The workflow computed band gap and formation energy for 14 crystals that contain scandium. It used r2SCAN as the method and VASP as the program. The results are collected in the following table.

| crystal | structure | band gap (eV) | formation energy (eV/atom) |
|---|---|---|---|
| ScCr2 | P6_3/mmc | 0.0 | 0.39 |
| Sc2InB2N5 | Immm | 0.0 | -0.15 |
| ScAg | CsCl type | 0.0 | -0.29 |
| ScTaSnAs | Pmmn | 0.0 | -0.45 |
| ScGeBiTe4 | I-4m2 | 0.0 | -0.48 |
| ScB2C2 | P4/mbm | 0.0 | -0.51 |
| Sc3HfIr8 | R3m | 0.0 | -0.80 |
| YSc4In3N8 | Pm | 1.4 | -1.31 |
| ScGaGeO | R-3m | 0.0 | -1.41 |
| ScAl2GeNO | R-3m | 0.0 | -1.46 |
| YScAlN3 | Cm | 0.8 | -1.72 |
| Sc4AlN5 | Immm | 0.6 | -1.99 |
| KScSn2O6 | P4/mmm | 2.3 | -2.09 |
| LaScTa2O8 | I-4 | 4.3 | -3.44 |

For ScCr2, the formation energy is 0.39 eV/atom. No other crystal in the table reaches this value. At the other end, LaScTa2O8 has the lowest formation energy, -3.44 eV/atom. Sorting by formation energy gives a rough picture of the band gap. Crystals with a higher formation energy mostly have a smaller band gap. The tendency does not hold for every pair. For YSc4In3N8, the formation energy is higher than for ScAl2GeNO (-1.31 eV/atom and -1.46 eV/atom), but the band gap is larger (1.4 eV and 0.0 eV). Consider the 4 crystals that contain oxygen. Their formation energy averages -2.10 eV/atom. The remaining crystals average -0.73 eV/atom.